### Table of density, maximum zone-centre phonon frequency without LO shift, transverse speed of sound and longitudinal speed of sound for crystals that contain iron

The 16 crystals that contain iron in this table are compared by density, maximum zone-centre phonon frequency without LO shift, transverse speed of sound and longitudinal speed of sound. The calculations used PET-OMat-S and were run in UPET 0.3.1.

| crystal | density (g/cm³) | max. phonon at Γ, no LO shift (cm⁻¹) | transverse speed of sound (km/s) | longitudinal speed of sound (km/s) |
|---|---|---|---|---|
| FeCo2NiB4 (Amm2) | 7.27 | 713.77 | 4.32 | 7.96 |
| Fe4C (Pm-3m) | 7.34 | 655.73 | 2.53 | 5.99 |
| Fe7NiB4 (Cmm2) | 7.57 | 545.88 | 3.97 | 7.18 |
| LiZnFe2As2 (Pmma) | 6.40 | 383.23 | 2.68 | 4.95 |
| CrAlFe2 (Heusler) | 6.99 | 377.63 | 3.91 | 6.93 |
| FeCoNi2Si8 (P4mm) | 4.86 | 370.45 | 3.21 | 6.60 |
| Zr2FeCu3 (R-3m) | 8.03 | 310.45 | 2.31 | 4.74 |
| MnFe6Pt (P4/mmm) | 10.08 | 291.79 | 2.61 | 4.96 |
| Fe7Ru (P-6m2) | 9.46 | 282.49 | 3.58 | 5.38 |
| MnFeNi2 (Pmmm) | 8.09 | 273.91 | 2.71 | 5.06 |
| FeCo6Sb (P4/mmm) | 9.29 | 272.47 | 2.78 | 4.78 |
| FeCo2Ni (I4/mmm) | 8.73 | 263.26 | 3.09 | 5.68 |
| Fe3CoNi5Pt3 (Pmm2) | 12.35 | 249.82 | 2.73 | 4.67 |
| Fe3CoPt4 (C2/m) | 15.07 | 236.15 | 2.44 | 4.52 |
| Fe4CoPd5 (P4/mmm) | 9.88 | 236.09 | 2.76 | 4.94 |
| FeAg3 (Pmm2) | 9.52 | 181.19 | 1.87 | 3.86 |

As a rule, a higher transverse speed of sound goes with a higher longitudinal speed of sound, though not in every case. Compare FeCo6Sb (transverse speed of sound 2.78 km/s, longitudinal speed of sound 4.78 km/s) with Fe4C (transverse speed of sound 2.53 km/s, longitudinal speed of sound 5.99 km/s). The transverse speed of sound is higher for FeCo6Sb, but the longitudinal speed of sound is lower, contrary to the tendency. In the same way, the longitudinal speed of sound of Fe3CoNi5Pt3 (4.67 km/s) is lower than that of MnFe6Pt (4.96 km/s), even though Fe3CoNi5Pt3 has the higher transverse speed of sound of the two (2.73 km/s and 2.61 km/s respectively).